Each row gives mean nearest-neighbour distance, density of states near the Fermi level and work function for one of 8 films with (110) faces. The numbers were calculated with PBEsol, using SIESTA.

| crystal | crystal structure | film | mean nearest-neighbour distance (Å) | DOS within 0.2 eV of the Fermi level (states/eV per atom) | work function (eV) |
|---|---|---|---|---|---|
| Al2InNi3Cu3(110) | – | 12 Å, In at the surface | 2.43 | 0.5 | 4.2 |
| Al2NiRh(110) | P4/mmm | 4.2 Å | 2.49 | 0.5 | 4.7 |
| V(110) | bcc | 10.6 Å | 2.50 | 1.6 | 4.5 |
| Ni2PtSn(110) | – | 8 Å, Sn at the surface | 2.57 | 1.1 | 4.3 |
| MgPd(110) | CsCl type | 6.8 Å | 2.68 | 0.4 | 3.9 |
| LiIn2Ru(110) | Heusler | 4.5 Å | 2.73 | 0.6 | 3.7 |
| LiLu2Pt(110) | Heusler | 7.2 Å | 2.87 | 0.8 | 3.0 |
| LaMg3(110) | Fm-3m | 7.9 Å | 3.14 | 0.8 | 2.9 |

Of all entries, LaMg3(110) has the largest mean nearest-neighbour distance, 3.14 Å. Al2InNi3Cu3(110) has the smallest one, 2.43 Å. Crystals with a larger work function mostly have a smaller mean nearest-neighbour distance. Compare V(110) (work function 4.5 eV, mean nearest-neighbour distance 2.50 Å) with Al2InNi3Cu3(110) (work function 4.2 eV, mean nearest-neighbour distance 2.43 Å). Here the crystal with the larger work function has the larger mean nearest-neighbour distance.